The rows hold 11 crystals that contain oxygen. Their density, effective electron mass and minimum direct gap are calculated values, obtained with TPSS in VASP. The mean atomic mass is not a calculated result. It follows from the formula.

| crystal | mean atomic mass (u) | density (g/cm³) | electron mass (mₑ) | minimum direct gap (eV) |
|---|---|---|---|---|
| MgSO4 (I-4) | 20.06 | 1.86 | 0.61 | 6.0 |
| YNbO4 (P2_1) | 40.97 | 5.57 | 1.48 | 2.7 |
| ZnSnO3 (R3c) | 46.42 | 6.72 | 0.19 | 1.3 |
| Cu2O (Pn-3m) | 47.70 | 6.03 | 0.93 | 0.5 |
| SnO2 (rutile) | 50.24 | 6.74 | 0.18 | 1.0 |
| Sr2ZrHfO6 (I4/m) | 54.09 | 6.45 | 0.66 | 4.0 |
| ScTaSn2O6 (Fm-3m) | 55.93 | 6.92 | 0.24 | 1.9 |
| BaSrHfSnO6 (F-43m) | 61.81 | 7.25 | 0.34 | 4.0 |
| HfO2 (Pbca) | 70.16 | 8.89 | 0.92 | 4.4 |
| HfO2 (Pca2_1) | 70.16 | 10.48 | 1.80 | 4.7 |
| Cs2PbO3 (Cmc2_1) | 86.84 | 6.17 | 0.50 | 1.6 |

Where the mean atomic mass is higher, the density is mostly higher too. Cs2PbO3 breaks the tendency. With 86.84 u, its mean atomic mass is higher than the 55.93 u of ScTaSn2O6. Its density of 6.17 g/cm³ is lower than the 6.92 g/cm³ of ScTaSn2O6.

Heavier atoms, yet lower density: this holds for Cs2PbO3 compared with ScTaSn2O6 because its atoms take more room, 23.4 Å³ against 13.4 Å³. Density is mass per atom over volume per atom. The 4 crystals that contain hafnium have a mean density of 8.27 g/cm³. The others average 5.72 g/cm³.